# Calculated longitudinal speed of sound, volume per atom and transverse speed of sound of crystals that contain tantalum

For 6 crystals that contain tantalum, the table gives the longitudinal speed of sound, volume per atom and transverse speed of sound. These are calculated values, obtained with PET-OMAD-S+D3(BJ) in UPET.

| crystal | longitudinal speed of sound (km/s) | volume per atom (Å³) | transverse speed of sound (km/s) |
|---|---|---|---|
| NaTaSeS (P-6m2) | 4.56 | 17.727 | 2.67 |
| Ta3SbO10 (Pm) | 6.36 | 13.666 | 3.00 |
| TaNb3P4 (Cc) | 6.48 | 15.014 | 3.61 |
| LiTaO3 (P4/mbm) | 6.51 | 11.090 | 3.81 |
| NaTaO3 (P4/mbm) | 6.45 | 11.664 | 3.96 |
| KTaO3 (cubic perovskite) | 7.16 | 12.462 | 4.18 |

The transverse speed of sound ranges from 2.67 km/s for NaTaSeS up to 4.18 km/s for KTaO3. If we compare two crystals, the one with the higher transverse speed of sound will in most cases also have the higher longitudinal speed of sound. NaTaO3 and TaNb3P4 go against the tendency. Although the transverse speed of sound of NaTaO3 is higher (3.96 km/s versus 3.61 km/s), its longitudinal speed of sound is lower than that of TaNb3P4 (6.45 km/s versus 6.48 km/s).